This table contains 6 crystals with the zinc-blende structure that contain fluorine. Their band gaps were not taken from experiment but calculated with PBE in VASP 6.6.1. The mean atomic mass listed in the table follows from the formula of each crystal rather than from the computed results.

```
crystal,mean atomic mass (u),band gap (eV)
NaF,21,5.4
KF,29,5.0
CaF,30,0.0
ScF,32,0.3
AsF,47,0.0
MoF,57,0.0
```

The mean atomic mass and the band gap largely run in opposite directions: the larger the band gap, the lower the mean atomic mass in most cases. Against this tendency, the mean atomic mass of ScF (32 u) is higher than that of CaF (30 u), even though the band gap of ScF (0.3 eV) is larger than that of CaF (0.0 eV).